UPET was used to compute the longitudinal speed of sound and Debye temperature of 12 crystals of space group C2/m with PET-OMat-S. The table collects the results. The mean atomic mass is simply worked out from the chemical formula, not from the calculations.

```
crystal     longitudinal speed of sound (km/s)  elastic Debye temperature (K)  mean atomic mass (u)
NaLiS2                                    4.84                          349.6                    24
Li2ScGaO4                                 6.63                          568.1                    24
Zn2CdC3N6                                 5.61                          381.9                    30
FeAuB8                                    6.97                          642.0                    34
Sc3Ga2N5                                  8.16                          700.8                    34
Co2NiRuSi8                                6.54                          428.6                    42
TaV2CrC4                                  7.52                          690.3                    48
CoNi2                                     5.92                          490.4                    59
Zr3Hf2N5                                  6.56                          533.9                    70
ScBiN2                                    5.51                          441.4                    70
Hf4CdPt                                   3.68                          223.8                   170
TaPt5                                     4.28                          286.1                   193
```

The longitudinal speed of sound and the Debye temperature tend to rise together. Where the longitudinal speed of sound is higher, the Debye temperature is usually higher too. Not every crystal fits. Zn2CdC3N6 has a higher longitudinal speed of sound than ScBiN2, 5.61 km/s against 5.51 km/s. Yet its Debye temperature is lower, 381.9 K against 441.4 K.